The density of states near the Fermi level and work function of 9 films with (010) faces were calculated with LDA in VASP and are tabulated below. Before these calculations, the structures were relaxed with PBEsol.

| crystal | crystal structure | film | DOS within 0.2 eV of the Fermi level (states/eV per atom) | work function (eV) |
|---|---|---|---|---|
| FeCo(010) | Cmmm | 4.0 Å | 1.03 | 5.2 |
| Al2CoPt(010) | Pmc2_1 | 20.6 Å | 0.67 | 5.1 |
| Ni3Cu4Ag2(010) | – | 11 Å, Ag at the surface | 0.73 | 5.1 |
| Ni2Ge(010) | Pnma | 5.7 Å | 0.66 | 5.1 |
| VW(010) | Cmmm | 8.8 Å | 0.90 | 5.0 |
| NiSn(010) | Pnma | 9.5 Å | 0.53 | 4.8 |
| CuPtSn2(010) | Pnnm | 7.0 Å | 0.51 | 4.4 |
| ZrHfSi2(010) | Pmc2_1 | 5.2 Å | 1.03 | 4.2 |
| ZrTiSi2(010) | Pmc2_1 | 10.3 Å | 0.73 | 4.0 |

The density of states near the Fermi level averages 0.64 states/eV per atom among the 3 crystals that contain nickel and 0.81 states/eV per atom among the rest. No consistent connection between work function and density of states near the Fermi level appears in the table.